## Volume per atom and elastic constant C11: results for crystals that contain magnesium

We ran PBE calculations in CP2K for 7 crystals that contain magnesium. The table shows the resulting volume per atom and elastic constant C11.

| crystal | volume per atom (Å³) | C11 (GPa) |
|---|---|---|
| MgHfAs2 (I-42d) | 28.25 | 66 |
| MgTe (zinc blende) | 35.32 | 43 |
| Mg7Ta (Fm-3m) | 21.68 | 69 |
| MgGeN2 (R3m) | 12.55 | 228 |
| Mg2Ge (antifluorite) | 22.25 | 106 |
| Y2MgSe4 (spinel) | 28.75 | 66 |
| Mg4SnN4 (P-43m) | 13.81 | 206 |

The largest volume per atom is found for MgTe (35.32 Å³), the smallest volume per atom for MgGeN2 (12.55 Å³). In most cases, the crystal with the larger volume per atom has the lower elastic constant C11. Mg2Ge and Mg7Ta break the trend. With 22.25 Å³, the volume per atom of Mg2Ge is larger than the 21.68 Å³ of Mg7Ta. The elastic constant C11 of Mg2Ge is higher, though: 106 GPa against 69 GPa. Volumes from PBE are usually slightly larger than measured ones. Densities are therefore slightly too low.